# Crystals of space group Cmmm: maximum atomic spin moment, formation energy and mean nearest-neighbour distance

Here are the calculated maximum atomic spin moment, formation energy and mean nearest-neighbour distance of 10 crystals of space group Cmmm. Method: PBEsol, run in VASP.

```
crystal     max. spin moment of an atom (μB)  formation energy (eV/atom)  mean nearest-neighbour distance (Å)
La3AlFe2O9                               2.6                       -2.79                               2.0392
Mg5CuO6                                  0.3                       -2.44                               2.0948
NbFeO4                                   3.9                       -2.08                               1.9807
TiRuPb4O8                                1.3                       -1.51                               2.1142
CeLuMgGe2                                0.5                       -0.69                               2.7497
Fe7NiPt8                                 2.9                       -0.19                               2.6461
ZrHfCo4Ni4                               1.5                       -0.10                               2.3809
CoNi2Pt                                  1.8                       -0.02                               2.5440
Fe9PtSn2                                 2.4                        0.03                               2.5875
NbFe                                     1.7                        0.04                               2.5893
```

The maximum atomic spin moment is largest for NbFeO4, with 3.9 μB, and smallest for Mg5CuO6, with 0.3 μB. We see no clear link between the maximum atomic spin moment and the mean nearest-neighbour distance here. The mean maximum atomic spin moment is 2.7 μB for the 5 crystals that contain iron and 1.1 μB for the rest.